**Table of density, density of states near the Fermi level and volume per atom for crystals of space group R-3m that contain palladium**

The table lists the density, density of states near the Fermi level and volume per atom of 6 crystals of space group R-3m that contain palladium, calculated with PW91 in SIESTA 5.4.2. Mean atomic masses follow directly from the formulas and are not calculation results.

| crystal | mean atomic mass (u) | density (g/cm³) | DOS within 0.2 eV of the Fermi level (states/eV per atom) | volume per atom (Å³) |
|---|---|---|---|---|
| NiPd | 82.6 | 10.32 | 1.6 | 13.280 |
| CoPd | 82.7 | 10.27 | 1.1 | 13.365 |
| FePd | 81.1 | 9.69 | 0.9 | 13.902 |
| Ni4CuPdSn2 | 80.3 | 9.55 | 0.6 | 13.954 |
| MnPd | 80.7 | 8.74 | 0.7 | 15.330 |
| Cu3Pd3Sn2 | 93.4 | 9.94 | 0.3 | 15.600 |

The volume per atom is largest for Cu3Pd3Sn2, at 15.600 Å³, and smallest for NiPd, at 13.280 Å³. Crystals with a larger volume per atom tend to have a lower density of states near the Fermi level. MnPd runs against this trend: its volume per atom is larger than that of Ni4CuPdSn2 (15.330 Å³ against 13.954 Å³), yet its density of states near the Fermi level is higher (0.7 states/eV per atom against 0.6 states/eV per atom).